The table below lists 11 single layers that contain selenium with their electron affinity, band gap and ionisation energy, all calculated with HSE06 in VASP 6.6.1. All structures had first been relaxed with PBEsol, and the calculations were then done on those structures.

```
crystal      electron affinity (eV)  band gap (eV)  ionisation energy (eV)
Zr2TeSe3                       5.09           0.34                   5.435
Ga2In4TeSe5                    3.95           2.02                   5.964
ScSb2Se4Br                     4.07           1.55                   5.627
BiSb3Te3Se3                    4.64           0.62                   5.255
Zr2HfSeS5                      4.97           1.77                   6.741
Zr8Te3SeS12                    4.97           0.53                   5.496
MgSc2Se4                       3.72           2.31                   6.033
Sc2ZnSe4                       3.97           1.78                   5.749
InBiTeSe2                      5.92           0.23                   6.152
Hf4Se3S5                       4.87           1.54                   6.412
TiPtSe2S2                      4.87           0.80                   5.662
```

- The largest electron affinity in the table belongs to InBiTeSe2 (5.92 eV). The smallest electron affinity belongs to MgSc2Se4 (3.72 eV).
- There is a general tendency for the band gap to be smaller in crystals whose electron affinity is larger.
- An exception appears with Zr2HfSeS5 and BiSb3Te3Se3. The band gap of Zr2HfSeS5 is larger (1.77 eV, against 0.62 eV for BiSb3Te3Se3), even though Zr2HfSeS5 has the larger electron affinity (4.97 eV, against 4.64 eV).